For 13 crystals that contain oxygen I computed the minimum direct gap and effective electron mass using LDA as implemented in FLEUR. The values are collected below. Before these calculations I relaxed the structures with PBEsol. The mean atomic mass is not a result of the calculations. It follows directly from the formula.

```
crystal	structure	minimum direct gap (eV)	electron mass (mₑ)	mean atomic mass (u)
ZnGa4CdO8	F-43m	2.033	0.22	42
Mg2HfTiO6	P4/mmm	0.939	0.27	37
TaAgO3	cubic perovskite	2.139	0.32	67
GaAgO2	P6_3/mmc	1.844	0.33	52
CaZnO2	I4_1/amd	3.066	0.34	34
MgO	rock salt	4.668	0.35	20
NaLaSO	P4/nmm	3.072	0.46	52
HfTiSn2O8	I-42m	2.435	0.48	49
LiYO2	P6_3/mmc	3.325	0.50	32
CaO	rock salt	3.842	0.55	28
Li2TaSbO6	R-3	3.397	0.64	41
LuScO3	P2_1/m	3.870	1.14	54
HfTiO4	I4_1md	2.497	1.19	48
```

On the whole, the minimum direct gap is larger where the effective electron mass is larger. Compare HfTiO4 with MgO: the first has the larger effective electron mass (1.19 mₑ against 0.35 mₑ) and still the smaller minimum direct gap (2.497 eV against 4.668 eV). For the 3 entries that contain hafnium, the mean minimum direct gap comes to 1.957 eV, compared with 3.126 eV for all others. The largest minimum direct gap here belongs to MgO, at 4.668 eV. At the other end is Mg2HfTiO6, with 0.939 eV.